### Computed work function and surface energy for films with (111) faces

We calculated the work function and surface energy of 12 films with (111) faces. The method was PBE, and the runs were done in Quantum ESPRESSO 7.5.

| crystal | crystal structure | film | work function (eV) | surface energy (J/m²) |
|---|---|---|---|---|
| NiCu2(111) | fluorite | 19.0 Å | 5.0 | 1.04 |
| Cu(111) | fcc | 6.3 Å | 4.8 | 1.38 |
| Pd3Sn(111) | Cu3Au type | 4.7 Å | 4.9 | 1.13 |
| MnPt3(111) | Cu3Au type | 4.5 Å | 5.2 | 1.65 |
| In(111) | bcc | 7.7 Å | 3.8 | 0.31 |
| Ni3Pt(111) | Cu3Au type | 10.6 Å | 5.2 | 1.78 |
| Ti3Sn(111) | Cu3Au type | 4.8 Å | 4.2 | 1.43 |
| Pd(111) | fcc | 18.2 Å | 5.2 | 1.31 |
| NbIr3(111) | Cu3Au type | 9.1 Å | 5.2 | 2.56 |
| Al3Cu(111) | Cu3Au type | 9.1 Å | 4.1 | 0.75 |
| Nb(111) | bcc | 4.8 Å | 3.7 | 2.38 |
| Au(111) | bcc | 4.8 Å | 5.6 | 0.88 |

In the table, Au(111) has the largest work function. That value is 5.6 eV. At the other end sits Nb(111), with 3.7 eV. Does the surface energy follow the work function? In this table, not in any clear way.